Below are the electron affinity and ionisation energy of 8 films that contain selenium. They were calculated, not measured. The method was HSE06@PBE, and the program was GPAW 26.7.0. The geometries come from a prior relaxation with PBE.

```
crystal,crystal structure,film,electron affinity (eV),ionisation energy (eV)
MgZnSeS(11-20),P3m1,4.1 Å,3.0,7.1
SnSe2(110),I-42d,8.9 Å,4.6,6.8
GaPSe4(100),I-4,9.0 Å,4.3,6.4
ZnCdTeSe(11-20),P3m1,4.4 Å,3.2,6.4
MgCd2Se3(10-10),P6_3mc,3.8 Å,3.5,6.3
Cd3TeSeS(010),Imm2,8.9 Å,4.1,5.9
CaSe(001),rock salt,11.9 Å,2.0,5.4
Ge2SnTe2Se(010),Cm,6.3 Å,3.9,5.1
```

No clear tendency links the electron affinity to the ionisation energy here. The 3 crystals that contain tellurium have a mean ionisation energy of 5.8 eV. The others have a mean of 6.4 eV. The ionisation energy ranges from 5.1 eV for Ge2SnTe2Se(010) to 7.1 eV for MgZnSeS(11-20).